This entry lists 16 crystals that contain oxygen together with their density and minimum direct gap, which I obtained from PBEsol calculations in Quantum ESPRESSO.

| crystal | structure | density (g/cm³) | minimum direct gap (eV) |
|---|---|---|---|
| CsAgO | Cmcm | 4.89 | 1.449 |
| BaLi2O2 | I4_1/amd | 3.90 | 2.757 |
| BaCaSb4O12 | P-31m | 5.39 | 3.006 |
| Sr6GeO8 | Fm-3m | 4.88 | 1.934 |
| NbAlO4 | I-4m2 | 4.45 | 1.882 |
| KCaCO3F | P-6m2 | 2.67 | 4.438 |
| CdSnH2O4 | Pm | 6.15 | 1.077 |
| CaH12Cl2O6 | P321 | 1.79 | 5.062 |
| GaPO4 | I-4 | 3.06 | 5.081 |
| K2CaC2O6 | R-3m | 2.65 | 4.427 |
| MgAlGa3CdO8 | R3m | 5.53 | 2.534 |
| ZrTiPb2O6 | I4/m | 8.32 | 2.232 |
| LiAlO2 | I4_1/amd | 3.50 | 6.247 |
| Y2ScCu3O6 | C2/m | 4.98 | 2.475 |
| ScCuW2O8 | C2/c | 7.44 | 1.001 |
| MgO | P4_2/mnm | 2.69 | 3.391 |

The largest minimum direct gap here belongs to LiAlO2, at 6.247 eV. At the other end is ScCuW2O8, with 1.001 eV. There is a tendency for the density to be lower in crystals whose minimum direct gap is larger, but it does not hold for every pair. An exception I find is BaCaSb4O12, whose minimum direct gap (3.006 eV) is larger than that of NbAlO4 (1.882 eV) while its density (5.39 g/cm³) is higher than that of NbAlO4 (4.45 g/cm³). LiAlO2 and K2CaC2O6 likewise break the pattern. Of the two, LiAlO2 has the larger minimum direct gap, 6.247 eV against 4.427 eV for K2CaC2O6. Even so, the density I obtained for LiAlO2, 3.50 g/cm³, is higher than the 2.65 g/cm³ of K2CaC2O6. I get a mean minimum direct gap of 4.233 eV for the 4 crystals that contain calcium and 2.672 eV for the remaining ones.